Crystals of three elements: bulk modulus, Young's modulus, formation energy and mean nearest-neighbour distance

All entries are calculated values: the bulk modulus, Young's modulus, formation energy and mean nearest-neighbour distance of 16 crystals of three elements, computed with SevenNet-l3i5 using SevenNet.

| crystal | structure | bulk modulus (GPa) | Young's modulus (GPa) | formation energy (eV/atom) | mean nearest-neighbour distance (Å) |
|---|---|---|---|---|---|
| ThPtSn | half-Heusler | 98.99 | 68 | −1.07 | 2.95 |
| Fe2PdPt5 | Fmmm | 232.40 | 122 | −0.11 | 2.70 |
| CsGaS2 | C2/c | 12.45 | 14 | −1.07 | 2.66 |
| In5As4P | Cm | 49.75 | 61 | −0.24 | 2.64 |
| BaPbF4 | R-3m | 61.98 | 63 | −3.17 | 2.62 |
| VGaGe | Fdd2 | 152.03 | 149 | −0.22 | 2.61 |
| VNiSb | half-Heusler | 124.36 | 114 | −0.12 | 2.56 |
| Sr5CdO6 | Pmmm | 86.37 | 123 | −2.44 | 2.54 |
| FeNi2Pt | Pmm2 | 182.34 | 191 | −0.12 | 2.53 |
| Mn3AlNi4 | Im-3m | 161.53 | 107 | −0.23 | 2.52 |
| VRuSi | half-Heusler | 206.15 | 128 | −0.48 | 2.46 |
| Al2CuSe4 | spinel | 70.33 | 57 | −0.65 | 2.46 |
| Cr5Te3S5 | Cm | 51.46 | 66 | −0.49 | 2.45 |
| Na3AsS4 | P-43m | 5.34 | 5 | −0.74 | 2.44 |
| TiV3N4 | Pm-3m | 273.31 | 157 | −1.18 | 2.08 |
| Na7LiO8 | C2/m | 45.54 | 53 | −1.06 | 1.98 |

A higher Young's modulus is, for most entries, accompanied by a higher bulk modulus. One exception concerns VGaGe and Fe2PdPt5. The Young's modulus is higher for VGaGe (149 GPa) than for Fe2PdPt5 (122 GPa), whereas the bulk modulus is lower for VGaGe (152.03 GPa) than for Fe2PdPt5 (232.40 GPa).

With 273.31 GPa, TiV3N4 has the highest bulk modulus of all entries, whereas the bulk modulus of Na3AsS4, 5.34 GPa, is the lowest. The mean bulk modulus is 23.08 GPa for the 3 crystals that contain sulfur and 134.24 GPa for all other crystals in the table. For Fe2PdPt5 and Sr5CdO6, the Young's modulus is almost the same (122 GPa versus 123 GPa), whereas the bulk modulus differs clearly (232.40 GPa versus 86.37 GPa).